The minimum direct gaps of crystals of space group P6_3mc

Below you will find 12 crystals of space group P6_3mc. Their minimum direct gaps were calculated with WC, and GPAW was the program used. Before these calculations, the crystal structures had been relaxed with PBE. Unlike the other columns, the mean atomic mass comes from the formula alone, not from the calculations.

| crystal | mean atomic mass (u) | minimum direct gap (eV) |
|---|---|---|
| SiC | 20.05 | 3.260 |
| TiSiC2 | 24.99 | 0.994 |
| ZrSiC2 | 35.83 | 0.641 |
| NbAlC2 | 35.98 | 1.105 |
| ZnO | 40.69 | 0.569 |
| NbGaC2 | 46.66 | 0.909 |
| ZnS | 48.72 | 1.867 |
| HfSiC2 | 57.65 | 1.022 |
| ZnSe | 72.18 | 1.012 |
| NbTlC2 | 80.33 | 0.396 |
| ZnTe | 96.49 | 0.968 |
| CdPbSeS | 107.66 | 1.104 |

It is worth checking whether mean atomic mass and minimum direct gap are related. For these crystals, no clear link can be seen.